This section treats 14 point defects in crystals that contain phosphorus. The table gives their change in volume per atom and distance to the site's neighbours, each computed with PET-OMAD-S in UPET.

```
crystal      crystal structure                                              defect  change in volume (%)  mean distance to neighbours (Å)
Al2BiP                    R-3m  12.5% Hf, −1.2% biaxial strain in the (0001) plane                 0.268                             2.56
Nb6AsP5                     C2                          Ti-doped, cell of 60 atoms                −0.128                             2.50
In3Sb2P                   P3m1                          Pb-doped, cell of 24 atoms                 1.114                             2.88
K4Na4AsPCl2                 Pm                          Te-doped, cell of 24 atoms                 2.525                             3.36
Na2Ge3P3                  C2/m                          Te-doped, cell of 48 atoms                 1.621                             2.68
CdSnBiP                    R3m                          Ga-doped, cell of 28 atoms                −1.754                             2.29
AlGeP                     P3m1                          Sn-doped, cell of 24 atoms                 1.999                             2.57
Nb2AsP                      Cm                          Mo-doped, cell of 24 atoms                −0.840                             2.53
TaNb3P4                     Cm                           W-doped, cell of 24 atoms                −0.893                             2.49
Ga3BP4                     R3m                                              25% Si                 1.427                             2.25
TaWMoP3                     Cm                                             5.56% C                −1.433                             2.34
BeSiP2                     R3m                                               25% B                −5.210                             2.04
TaNbMo4P6                   Cm                          Sb-doped, cell of 24 atoms                 3.015                             2.64
Ga2AsP                   P-4m2     6.25% Si, +1% biaxial strain in the (001) plane                −0.355                             2.34
```

The distance to the site's neighbours and the change in volume per atom largely move together: where the distance to the site's neighbours is larger, the change in volume per atom is usually larger too. Mo-doped Nb2AsP and Ga3BP4 with 25% Si depart from the trend. With a distance to the site's neighbours of 2.53 Å, Mo-doped Nb2AsP exceeds Ga3BP4 with 25% Si (2.25 Å), yet the change in volume per atom of Mo-doped Nb2AsP, −0.840 %, is smaller than that of Ga3BP4 with 25% Si, 1.427 %. Sb-doped TaNbMo4P6 shows the largest change in volume per atom in the table (3.015 %), while BeSiP2 with 25% B shows the smallest (−5.210 %).